Films with (11-20) faces, calculated band gap and ionisation energy

The table lists band gap and ionisation energy for 9 films with (11-20) faces, calculated with PBEsol in VASP 6.6.1.

```
crystal,crystal structure,film,band gap (eV),ionisation energy (eV)
SrCaF4(11-20),R-3m,5.9 Å,5.39,6.35
CaHfO2F2(11-20),R3m,7.4 Å,4.21,5.70
Si2Ge(11-20),P3m1,"5.9 Å, H-capped",1.41,4.74
In3SbAs2(11-20),P3m1,4.4 Å,1.33,5.01
Ga3SbP2(11-20),P3m1,8.0 Å,0.82,4.95
AlIn4Sb5(11-20),R3m,9.1 Å,0.72,4.66
Ca4Sb2Se(11-20),P-6m2,7.4 Å,0.67,3.67
GeSn4Te5(11-20),R-3m,8.8 Å,0.36,4.44
AgInTe2(11-20),R3m,8.8 Å,0.19,4.58
```

The band gap of SrCaF4(11-20), 5.39 eV, is the largest in the table. That of AgInTe2(11-20), 0.19 eV, is the smallest. Crystals with a higher ionisation energy mostly have a larger band gap, with some exceptions. AgInTe2(11-20) and Ca4Sb2Se(11-20) go against this: AgInTe2(11-20) has the higher ionisation energy (4.58 eV against 3.67 eV) but the smaller band gap (0.19 eV against 0.67 eV).